**Computed values of basal-plane product of resistivity and mean free path, Fermi velocity and c-axis Drude plasma energy for crystals of the WC type**

The table lists the basal-plane product of resistivity and mean free path, Fermi velocity and c-axis Drude plasma energy of 6 crystals of the WC type, calculated with PBEsol in FLEUR. Unlike the other columns, the mean atomic mass is obtained directly from the formula and not from the calculations.

| crystal | basal-plane product of resistivity and mean free path (×10⁻¹⁶ Ω m²) | mean atomic mass (u) | mean Fermi velocity (×10⁵ m/s) | c-axis Drude plasma energy (eV) |
|---|---|---|---|---|
| AgPt | 7.3 | 151.5 | 8.6 | 5.7 |
| LiIr | 5.3 | 99.6 | 4.4 | 0.5 |
| WN | 5.4 | 98.9 | 7.3 | 9.0 |
| AlAg | 12.9 | 67.4 | 9.9 | 6.9 |
| MoC | 15.2 | 54.0 | 5.7 | 4.0 |
| VN | 44.4 | 32.5 | 2.5 | 1.7 |

WN has the highest c-axis Drude plasma energy in the table, 9.0 eV. The lowest value, 0.5 eV, belongs to LiIr. Crystals with a higher Fermi velocity generally have a higher c-axis Drude plasma energy as well. AgPt departs from this tendency: its Fermi velocity is higher than that of WN (8.6 ×10⁵ m/s against 7.3 ×10⁵ m/s), yet its c-axis Drude plasma energy is lower (5.7 eV against 9.0 eV).